# Crystals of space group R3m: calculated volume per atom, density and maximum zone-centre phonon frequency without LO shift

The table below collects the calculated volume per atom, density and maximum zone-centre phonon frequency without LO shift of 21 crystals of space group R3m, obtained with PET-MAD-S 1.6 in UPET. The mean atomic mass in the table is not a result of the calculations but follows from the formula.

```
crystal	volume per atom (Å³)	density (g/cm³)	mean atomic mass (u)	max. phonon at Γ, no LO shift (cm⁻¹)
Si9Sn	21.5	2.9	37	503.83
Mg4CdSe5	26.9	3.7	60	330.90
SrGeS3	22.3	3.8	51	303.62
LaCuAsCl	33.3	3.9	78	317.88
Li2AlCuAs2	17.6	4.0	42	443.81
Al4Sb3As	27.8	4.1	69	354.91
ZrSiGe2	24.7	4.4	66	341.81
AlSbAsN	20.6	4.8	59	698.41
GaIn4As2P3	25.7	5.0	77	335.41
In5As2P3	26.8	5.1	82	329.07
In4BSb2P3	26.3	5.1	81	563.44
AlGaIn2Sb4	32.1	5.3	102	310.07
Mg2SnPb2S5	22.6	5.4	74	330.42
CuGeAsSe	21.9	5.5	73	284.27
TaSiGe2	22.9	6.4	89	357.07
GeSnPb2	35.4	7.1	151	182.01
SrAg4TeC	20.9	7.5	94	400.44
ZrNb4C2N3	11.4	7.7	53	613.28
Ge4Pb7C3	26.3	8.0	127	468.34
Hg2PH	20.5	8.8	108	1182.79
ZrTa4W3C8	11.0	13.7	91	670.87
```

The density ranges from 2.9 g/cm³ for Si9Sn to 13.7 g/cm³ for ZrTa4W3C8. As a rule, the density tends to be higher where the mean atomic mass is higher. For LaCuAsCl, the mean atomic mass of 78 u exceeds the 53 u of ZrNb4C2N3, yet its density is lower, 3.9 g/cm³ against 7.7 g/cm³, contrary to the trend. The lower density of LaCuAsCl compared with ZrNb4C2N3 comes from its larger volume per atom, 33.3 Å³ against 11.4 Å³, which more than offsets its heavier atoms. A further exception is found for GeSnPb2 and ZrTa4W3C8. GeSnPb2 has the higher mean atomic mass (151 u against 91 u), yet its density of 7.1 g/cm³ is lower than the 13.7 g/cm³ of ZrTa4W3C8. Density is mean atomic mass over volume per atom, so GeSnPb2, whose atoms occupy 35.4 Å³ against 11.0 Å³, is less dense than ZrTa4W3C8 even though its atoms are heavier. The 4 crystals that contain carbon have a mean density of 9.2 g/cm³, the others one of 5.0 g/cm³.